### Films that contain phosphorus: surface energy and mean nearest-neighbour distance

The table below lists the surface energy and mean nearest-neighbour distance of 10 films that contain phosphorus, all calculated with PET-OMat-S+D3(BJ) in UPET 0.3.1.

| crystal | crystal structure | film | surface energy (J/m²) | mean nearest-neighbour distance (Å) |
|---|---|---|---|---|
| TaNbP2(100) | Imm2 | 8.3 Å | 3.4 | 2.48 |
| NbP(100) | I4_1md | 5.0 Å | 3.3 | 2.46 |
| TaP2(100) | C2/m | 7.7 Å | 2.7 | 2.40 |
| LuNiP(110) | half-Heusler | 6.1 Å | 1.9 | 2.40 |
| YP5(001) | P2_1/m | 10.3 Å | 1.6 | 2.28 |
| LiMgP(10-10) | P-62m | 22.7 Å | 1.3 | 2.50 |
| Sr3P2(10-10) | P-3m1 | 13.2 Å | 1.2 | 2.99 |
| In2PN(100) | Pmn2_1 | 7.6 Å | 0.9 | 2.23 |
| AlTlAsP(11-20) | P3m1 | 4.1 Å | 0.6 | 2.42 |
| In2SbP(11-20) | P3m1 | 6.7 Å | 0.5 | 2.62 |

TaNbP2(100) has the highest surface energy in the table, at 3.4 J/m², and In2SbP(11-20) has the lowest surface energy, at 0.5 J/m². For this set of crystals there is no obvious connection between the mean nearest-neighbour distance and the surface energy. For LuNiP(110) the mean nearest-neighbour distance is 2.40 Å, for AlTlAsP(11-20) it is 2.42 Å, almost the same. Their surface energy, on the other hand, is 1.9 J/m² and 0.6 J/m².